## Calculated electron affinity, ionisation energy and band gap of films with (110) faces

We calculated the electron affinity, ionisation energy and band gap of 20 films with (110) faces with PBE0@PBE, using GPAW. The results are given in the table. All structures were first relaxed with PBE.

\begin{tabular}{lrrrrr}
\hline
crystal & crystal structure & film & electron affinity (eV) & ionisation energy (eV) & band gap (eV) \\
\hline
Na2LiGaAs2(110) & Cmce & 4.6 Å & 2.5 & 4.6 & 2.10 \\
GaAs(110) & zinc blende & 8.1 Å & 3.3 & 5.7 & 2.34 \\
B7As2P5(110) & – & 11 Å, As at the surface & 4.2 & 6.0 & 1.79 \\
KI(110) & CsCl type & 12.3 Å & 1.4 & 6.1 & 4.69 \\
SiC(110) & zinc blende & 6.2 Å, H-capped & 2.0 & 6.1 & 4.09 \\
TlI(110) & rock salt & 15.1 Å & 2.5 & 6.3 & 3.79 \\
InAlN2(110) & I-42d & 10.1 Å & 3.8 & 6.5 & 2.67 \\
Na2HgO2(110) & I4/mmm & 7.4 Å & 2.3 & 6.5 & 4.25 \\
GaInN2(110) & I-42d & 6.8 Å & 4.3 & 6.6 & 2.26 \\
HfSnS4(110) & I4\_1/a & 4.4 Å & 4.0 & 7.0 & 2.92 \\
GaN(110) & zinc blende & 9.6 Å & 3.7 & 7.0 & 3.31 \\
KCl(110) & – & 11 Å, K at the surface & 0.9 & 7.2 & 6.30 \\
Mg2SO(110) & P4/mmm & 4.9 Å & 2.1 & 7.3 & 5.17 \\
NaCl(110) & rock salt & 6.0 Å & 1.5 & 7.5 & 6.06 \\
SrCO3(110) & Pnma & 5.6 Å & 1.7 & 7.7 & 6.00 \\
ZnO(110) & zinc blende & 4.9 Å & 3.9 & 7.8 & 3.90 \\
Y2Si2O7(110) & C2/m & 16.3 Å & 1.4 & 8.0 & 6.66 \\
K3Ag2Cl5(110) & – & 11 Å, Ag at the surface & 4.0 & 8.5 & 4.46 \\
HfSnO4(110) & I4\_1/amd & 9.6 Å & 4.5 & 8.8 & 4.28 \\
Cs2GeF6(110) & Fm-3m & 13.0 Å & 1.4 & 10.3 & 8.87 \\
\hline
\end{tabular}

The electron affinity tends to be smaller in crystals whose band gap is larger. Compare HfSnO4(110) and Na2LiGaAs2(110). The band gap is 4.28 eV for HfSnO4(110) and 2.10 eV for Na2LiGaAs2(110). The electron affinity of HfSnO4(110), 4.5 eV, is nevertheless larger than that of Na2LiGaAs2(110), 2.5 eV.